For each of 8 crystals that contain tin, we calculated the volume per atom, density of states near the Fermi level and formation energy with PBE, using VASP, and the results are collected in the table below.

```
crystal       structure  volume per atom (Å³)  DOS within 0.2 eV of the Fermi level (states/eV per atom)  formation energy (eV/atom)
Ti3Sn              Cmcm                  18.0                                                      0.994                     -0.2996
In2Ag2Au3Sn2       Imm2                  23.7                                                      0.356                     -0.1224
Ni3CuSn2           Immm                  14.9                                                      0.622                     -0.1210
Ni2AuSn         Heusler                  14.9                                                      0.555                     -0.1179
AuSn2Pb2           Aea2                  28.4                                                      0.495                     -0.0586
CuAgSnBi           P3m1                  23.1                                                      0.401                      0.0476
CuAuSi4Sn4           C2                  21.4                                                      0.315                      0.1556
TiSi4SnC4          P3m1                  13.3                                                      0.344                      0.2250
```

The formation energy runs against the density of states near the Fermi level here. In most pairs of crystals, the one with the higher density of states near the Fermi level has the lower formation energy. Ni2AuSn and In2Ag2Au3Sn2 are an example that does not fit. Although the density of states near the Fermi level of Ni2AuSn is higher (0.555 states/eV per atom, versus 0.356 states/eV per atom for In2Ag2Au3Sn2), its formation energy is higher (-0.1179 eV/atom, versus -0.1224 eV/atom). The density of states near the Fermi level ranges from 0.315 states/eV per atom for CuAuSi4Sn4 up to 0.994 states/eV per atom for Ti3Sn.